Here 7 crystals that contain oxygen are set side by side by their mean nearest-neighbour distance, Poisson's ratio, band gap and transverse speed of sound. Every value was computed with PBE+D3 using CP2K 2026.2.

| crystal | structure | mean nearest-neighbour distance (Å) | Poisson's ratio | band gap (eV) | transverse speed of sound (km/s) |
|---|---|---|---|---|---|
| MgCd3O4 | Pm-3m | 2.3415 | 0.3163 | 0.000 | 2.80 |
| CdO | rock salt | 2.3857 | 0.3422 | 0.000 | 2.36 |
| ZnO | P4_2/mnm | 1.9641 | 0.3905 | 0.765 | 2.33 |
| TeSO6 | R-3 | 1.7232 | 0.1154 | 0.882 | 4.77 |
| Mg3CdO4 | Pm-3m | 2.2207 | 0.2404 | 0.946 | 4.26 |
| LuBiO3 | P3m1 | 2.3029 | 0.4069 | 1.535 | 1.61 |
| Ba2O3 | I4_1md | 2.2091 | 0.3119 | 2.860 | 2.12 |

The highest Poisson's ratio in the table belongs to LuBiO3, at 0.4069, while TeSO6 sits at the other end with 0.1154. Broadly speaking, a higher Poisson's ratio goes hand in hand with a lower transverse speed of sound in this table. Not every crystal follows suit. Although CdO exceeds Ba2O3 in Poisson's ratio, with 0.3422 against 0.3119, its transverse speed of sound of 2.36 km/s is higher than that of Ba2O3, which is 2.12 km/s.